### Maximum gap near the Fermi level, outward shift of the neighbours and maximum shift of a host atom of oxygen vacancies

The table lists the maximum gap near the Fermi level, outward shift of the neighbours and maximum shift of a host atom of 7 oxygen vacancies, calculated with r2SCAN in the unnamed code.

```
crystal    crystal structure                                     defect  max. gap near the Fermi level (eV)  mean outward shift of neighbours (Å)  max. shift of a host atom (Å)
MgO                rock salt                O vacancy, cell of 53 atoms                               3.225                                  0.01                            0.0
HfO2                  P2_1/c  O vacancy (3-fold site), cell of 23 atoms                               2.969                                 -0.02                            0.1
SrTiO3      cubic perovskite                O vacancy, cell of 39 atoms                               2.441                                  0.08                            0.1
TaNbP2O10               P4mm  O vacancy (site 3 of 4), cell of 27 atoms                               2.446                                  0.14                            0.1
NaCu7O4                 C2/m  O vacancy (4-fold site), cell of 23 atoms                               1.165                                 -0.31                            0.4
Nb2O5                   Pbam  O vacancy (site 3 of 3), cell of 27 atoms                               3.212                                  0.53                            0.5
LuAl2GaO6                 R3  O vacancy (site 1 of 2), cell of 39 atoms                               3.746                                 -0.09                            0.6
```

No clear relation between maximum shift of a host atom and maximum gap near the Fermi level was seen in this table. The calculated maximum gap near the Fermi level was largest for the O vacancy in LuAl2GaO6 (3.746 eV) and smallest for the O vacancy in NaCu7O4 (1.165 eV).